### Comparing crystals of three elements by longitudinal speed of sound, effective electron mass and elastic constant C12

The table below lists the longitudinal speed of sound, effective electron mass and elastic constant C12 of 17 crystals of three elements. All values were calculated with PBEsol in GPAW.

| crystal | structure | longitudinal speed of sound (km/s) | electron mass (mₑ) | C12 (GPa) |
|---|---|---|---|---|
| AlGa5As6 | P3m1 | 5.054 | 0.034 | 44.4 |
| Zn2TeS | R3m | 4.352 | 0.110 | 39.6 |
| KMgAs | P4/nmm | 4.353 | 0.141 | 8.1 |
| RbSnAs | P6_3mc | 3.246 | 0.144 | 18.7 |
| CdSnO3 | R3c | 5.930 | 0.150 | 146.4 |
| LiInS2 | P3m1 | 4.053 | 0.172 | 36.5 |
| CsMgSb | P4/nmm | 2.892 | 0.288 | 6.5 |
| Al3AsP2 | P3m1 | 7.024 | 0.316 | 53.1 |
| Al2CS | R3m | 8.193 | 0.319 | 67.2 |
| Ca2MgTe3 | P-3m1 | 4.120 | 0.372 | 25.4 |
| Mg2SnS3 | P-3m1 | 5.809 | 0.375 | 43.1 |
| CsCdF3 | cubic perovskite | 4.190 | 0.397 | 39.5 |
| RbMgF3 | cubic perovskite | 5.750 | 0.463 | 45.2 |
| CsLaTe2 | R-3m | 2.960 | 0.504 | 14.1 |
| AlNO4 | P3_221 | 6.485 | 0.537 | 49.8 |
| Na3AsS4 | P-42_1c | 3.697 | 0.568 | 12.6 |
| KMnH3 | cubic perovskite | 5.842 | 2.001 | 28.4 |

Of the crystals in the table, CdSnO3 has the highest elastic constant C12, at 146.4 GPa, and CsMgSb has the lowest, at 6.5 GPa. Across most of the table, the crystals with a higher longitudinal speed of sound are also the ones with a higher elastic constant C12. This does not hold for KMgAs and LiInS2. Although KMgAs has the higher longitudinal speed of sound of the two (4.353 km/s against 4.053 km/s), its elastic constant C12 is lower, at 8.1 GPa against 36.5 GPa. The comparison of KMnH3 with AlGa5As6 gives a further exception. Although KMnH3 reaches a higher longitudinal speed of sound of 5.842 km/s, compared with 5.054 km/s for AlGa5As6, its elastic constant C12 (28.4 GPa) is lower than that of AlGa5As6 (44.4 GPa). The 3 crystals that contain tin have a mean elastic constant C12 of 69.4 GPa, against 33.6 GPa for the rest. Although CdSnO3 and KMnH3 are close in longitudinal speed of sound (5.930 km/s and 5.842 km/s), their elastic constant C12 is clearly not the same, at 146.4 GPa for CdSnO3 and 28.4 GPa for KMnH3.